## Computed volume per atom and density for crystals with the bcc structure

The table below lists the volume per atom and density of 15 crystals with the bcc structure, which I calculated with PBE+D3(BJ) in VASP 6.6.1.

| crystal | volume per atom (Å³) | density (g/cm³) |
|---|---|---|
| Cs | 109.6 | 2.0 |
| Ca | 40.0 | 1.7 |
| Na | 33.9 | 1.1 |
| Pb | 30.4 | 11.3 |
| Sn | 26.3 | 7.5 |
| Cd | 21.8 | 8.6 |
| Zr | 21.7 | 7.0 |
| Mg | 21.6 | 1.9 |
| Se | 19.5 | 6.7 |
| Ta | 17.7 | 16.9 |
| Nb | 17.4 | 8.9 |
| W | 15.8 | 19.3 |
| Pt | 15.3 | 21.2 |
| Pd | 14.8 | 11.9 |
| Fe | 11.0 | 8.4 |

- The volume per atom ranges from 11.0 Å³ for Fe to 109.6 Å³ for Cs.
- In general, the volume per atom is smaller where the density is higher, though not in every case.
- This does not hold for Pb and Se. Although the density of Pb is higher (11.3 g/cm³ compared with 6.7 g/cm³), its volume per atom of 30.4 Å³ is larger than the 19.5 Å³ of Se.
- I attribute the greater density of Pb to the heavier atoms it contains. Its mean atomic mass is 207.2 u, while that of Se is 79.0 u, and this difference more than offsets the larger volume per atom of Pb.